# Young's modulus and c-axis Drude plasma energy for a set of crystals of three elements: calculated values

Calculations with PBEsol in the unnamed code were carried out for 12 crystals of three elements. The table gives the resulting Young's modulus and c-axis Drude plasma energy.

```
crystal	structure	Young's modulus (GPa)	c-axis Drude plasma energy (eV)
BaAlGa	P-6m2	63.5	1.79
Lu3Sb2S	P-3m1	116.3	2.59
Cu2AgRu	I-4m2	106.8	2.89
ScVN2	R-3m	467.0	3.35
AlWC2	P3m1	173.4	3.71
Hf2CO	P-3m1	327.3	4.29
TaGaN2	P3m1	184.9	4.52
Al3Rh2Ru	P4/mmm	309.5	4.58
NiCu2Pt	P4/mmm	189.5	5.27
LaZrN2	R-3m	304.8	5.48
Zr2RuN3	P-3m1	426.5	5.51
ZrTaC2	R-3m	499.5	6.34
```

The highest Young's modulus in the table belongs to ZrTaC2 (499.5 GPa), the lowest to BaAlGa (63.5 GPa). There is a general tendency for the Young's modulus to be higher in crystals with a higher c-axis Drude plasma energy. Not every pair follows the trend, however. NiCu2Pt has a higher c-axis Drude plasma energy than ScVN2, with 5.27 eV compared with 3.35 eV, but its Young's modulus of 189.5 GPa is lower than the 467.0 GPa of ScVN2.